**Crystals that contain gallium: band gap and electronic permittivity**

I ran PBE calculations in Quantum ESPRESSO 7.5 for 13 crystals that contain gallium, and the table gives the resulting band gap and electronic permittivity. Structural relaxation was carried out separately, with PBEsol, prior to these calculations.

| crystal | structure | band gap (eV) | electronic relative permittivity |
|---|---|---|---|
| GaBO3 | R-3c | 4.253 | 3.7 |
| GaAl3N4 | P-43m | 3.431 | 4.9 |
| Al2GaBN4 | Pm | 3.721 | 5.0 |
| GaAlN2 | Pmn2_1 | 2.950 | 5.1 |
| GaAlN2 | P-4m2 | 2.866 | 5.1 |
| GaN | wurtzite | 1.964 | 5.8 |
| GaN | zinc blende | 1.786 | 5.9 |
| GaCuO2 | P6_3/mmc | 0.978 | 5.9 |
| GaN | rock salt | 0.606 | 8.0 |
| GaN | NiAs type | 1.290 | 8.7 |
| ScGaN2 | R-3m | 1.467 | 8.8 |
| YScGaN3 | P3m1 | 0.807 | 9.6 |
| GaP | zinc blende | 1.586 | 10.4 |

On the whole, the electronic permittivity runs against the band gap: where the band gap is larger, the electronic permittivity is usually lower. Compare GaP with GaN (rock salt). The band gap is 1.586 eV for GaP and 0.606 eV for GaN (rock salt), so it is larger for GaP, yet the electronic permittivity of GaP, 10.4, is higher than the 8.0 of GaN (rock salt). The 4 crystals that contain aluminium have a mean electronic permittivity of 5.0, against 7.4 for the others.